# Calculated values: band gap and electron affinity of films that contain sulfur

The following 11 films that contain sulfur are shown with band gap and electron affinity. The calculations used r2SCAN and were run in VASP. The crystal structures used here were relaxed beforehand with PBEsol.

| crystal | crystal structure | film | band gap (eV) | electron affinity (eV) |
|---|---|---|---|---|
| Pb3Te2S(100) | I4/mmm | 4.5 Å | 1.36 | 3.53 |
| CsKS(110) | half-Heusler | 10.9 Å | 2.22 | 1.02 |
| Zn3Cd2SeS4(11-20) | R3m | 7.9 Å | 2.39 | 3.81 |
| ZrS2(010) | P2_1/c | 12.7 Å | 1.05 | 3.21 |
| NaBiS2(11-20) | R-3m | 8.0 Å | 2.11 | 2.80 |
| LiAlS2(11-20) | P3m1 | 11.3 Å | 2.87 | 3.48 |
| Ca2ZrSnS6(010) | P2_1/c | 7.0 Å | 1.52 | 4.59 |
| Na4SnS4(001) | P-42_1c | 6.9 Å | 2.63 | 3.57 |
| Ge3TeSeS(010) | Cm | 4.0 Å | 1.18 | 3.89 |
| SnS(010) | Pnma | 8.0 Å | 1.33 | 3.97 |
| CdS(11-20) | wurtzite | 8.2 Å | 2.34 | 4.04 |

Sorting these crystals by band gap gives no clear order in electron affinity. Of these crystals, LiAlS2(11-20) has the largest band gap, at 2.87 eV. ZrS2(010) has the smallest band gap, at 1.05 eV.